For 17 crystals of space group P6_3/mmc I computed the net spin moment per atom outside the frozen 4f shells and volume per atom with PBE. The calculations were carried out in VASP 6.6.1, and the table summarizes the results.

| crystal | net moment per atom, without frozen 4f (μB) | volume per atom (Å³) |
|---|---|---|
| Er3Y7In3Fe | 0.00 | 28.09 |
| ErZr2V3B5 | 0.00 | 14.15 |
| PrNiP | 0.00 | 18.69 |
| ErNiAs | 0.00 | 17.85 |
| PrVGe3 | 0.00 | 19.32 |
| Sm10Cd3Fe | 0.00 | 29.53 |
| TbNiCu8Au2 | 0.00 | 14.25 |
| NdNi5Sn | 0.01 | 14.73 |
| LaDy3Al6Co2 | 0.02 | 20.80 |
| Er2Ga3Co | 0.04 | 18.96 |
| Ho9V4Ge | 0.09 | 25.11 |
| Nd9FeMo4 | 0.13 | 26.22 |
| Nd3Y7Mg3Cr | 0.18 | 30.13 |
| PrCrGe3 | 0.28 | 19.01 |
| Tm2MnSi3 | 0.33 | 18.23 |
| Dy3Mn7BC | 0.77 | 14.25 |
| DyTmFe6 | 1.69 | 15.50 |

Knowing the volume per atom of a crystal here gives no clear indication of its net spin moment per atom outside the frozen 4f shells.